Calculated band gaps of crystals that contain oxygen

The table below gives calculated band gaps for 14 crystals that contain oxygen, obtained with LDA as implemented in Quantum ESPRESSO 7.5. All structures were relaxed with r2SCAN in an earlier step, and were not relaxed again for these calculations. Unlike the other columns, the mean atomic mass comes straight from the composition and involves no calculation of the crystal.

```
crystal     structure  band gap (eV)  mean atomic mass (u)
Zr2HfSiO8        Immm            2.4                 43.08
LaAlO3           Imma            3.6                 42.78
BaTiO3           P4mm            1.8                 46.64
ZrGeO4           R-3m            4.5                 37.98
MgZn3O4        Pmc2_1            1.3                 35.56
WMoS3O           Amm2            0.0                 65.33
Ba2LaAu3O7       Pmmm            0.0                 85.88
SnSiO4         I4_1md            2.4                 35.13
VSnO4            Cmmm            0.0                 38.94
Ta2PdO6      P4_2/mnm            0.0                 62.70
GaHO2          Pmn2_1            3.3                 25.68
SiO2             C2/m            5.9                 20.03
YScO3          Pmn2_1            2.1                 36.37
NaNO3            R-3c            3.0                 17.00
```

Taking only the 3 crystals that contain silicon, the mean band gap comes to 3.6 eV. The other crystals give a mean of 1.8 eV. There is a broad tendency for a higher mean atomic mass to go with a smaller band gap. The trend does not hold for LaAlO3 and MgZn3O4. Although LaAlO3 has the higher mean atomic mass of the two (42.78 u versus 35.56 u), its band gap of 3.6 eV is larger than that of MgZn3O4 (1.3 eV). BaTiO3 is a further exception: its mean atomic mass of 46.64 u is higher than the 38.94 u of VSnO4, yet its band gap of 1.8 eV is larger than that of VSnO4 (0.0 eV).

Band gaps calculated with LDA are usually smaller than measured ones.